In this exercise we look at 11 crystals that contain oxygen. For each one, the formation energy and mean nearest-neighbour distance were calculated with PBE, using the unnamed plane-wave code.

| crystal | formation energy (eV/atom) | mean nearest-neighbour distance (Å) |
|---|---|---|
| ZnSnO2 (P-6m2) | -0.8759 | 2.23 |
| IrMoO4 (Cmmm) | -1.3070 | 1.99 |
| Zn2SnO4 (Pbam) | -1.4668 | 1.98 |
| CsPH2O4 (P2_1/m) | -1.8307 | 1.49 |
| NbVZnCdO7 (P1) | -2.0775 | 1.83 |
| MgGeO3 (R-3) | -2.0998 | 1.92 |
| Ti2Sn3O10 (Cmm2) | -2.1479 | 2.00 |
| Be2AlGa3O8 (Pm) | -2.2557 | 1.74 |
| Ta3MoO8 (Cm) | -2.3628 | 1.97 |
| Ba2Ti3PbO9 (P3m1) | -2.8322 | 2.04 |
| SrY4PbO8 (Amm2) | -3.0300 | 2.29 |

In this set of crystals, knowing the formation energy tells us little about the mean nearest-neighbour distance. The mean formation energy is -1.4734 eV/atom for the 3 crystals that contain zinc and -2.2333 eV/atom for those that do not. Reading down the formation energy column, ZnSnO2 has the highest value at -0.8759 eV/atom, and SrY4PbO8 has the lowest at -3.0300 eV/atom.